**Computed elastic constant C12, lattice parameter c and elastic constant C33 of crystals of space group R3c that contain oxygen**

Calculations with MACE-MPA-0 in MACE supply the elastic constant C12, lattice parameter c and elastic constant C33 of 12 crystals of space group R3c that contain oxygen, and the table collects the results.

\begin{tabular}{lrrr}
\hline
crystal & C12 (GPa) & c (Å) & C33 (GPa) \\
\hline
MgTiO3 & 116.63 & 13.9928 & 245.79 \\
CdSnO3 & 130.44 & 14.2407 & 176.02 \\
YInO3 & 132.26 & 15.0398 & 186.78 \\
ScInO3 & 134.19 & 14.6317 & 234.15 \\
GdGaO3 & 147.37 & 13.3611 & 112.97 \\
LuGaO3 & 149.37 & 14.0230 & 189.28 \\
ScGaO3 & 149.75 & 13.9499 & 237.47 \\
AlFeO3 & 155.79 & 13.4344 & 300.42 \\
CrInO3 & 159.15 & 14.0277 & 234.30 \\
ScAlO3 & 159.90 & 13.3305 & 249.02 \\
ZnSiO3 & 181.06 & 12.5365 & 357.22 \\
CuSiO3 & 199.37 & 12.6075 & 358.77 \\
\hline
\end{tabular}

- Of all the crystals in the table, YInO3 has the largest lattice parameter c, at 15.0398 Å, whereas ZnSiO3 has the smallest lattice parameter c, at 12.5365 Å.
- Crystals with a larger lattice parameter c tend to have a lower elastic constant C12, although this is a tendency rather than a strict rule.
- CrInO3 and GdGaO3 run against this tendency. CrInO3 has the larger lattice parameter c (14.0277 Å against 13.3611 Å), while its elastic constant C12 of 159.15 GPa is higher than the 147.37 GPa of GdGaO3.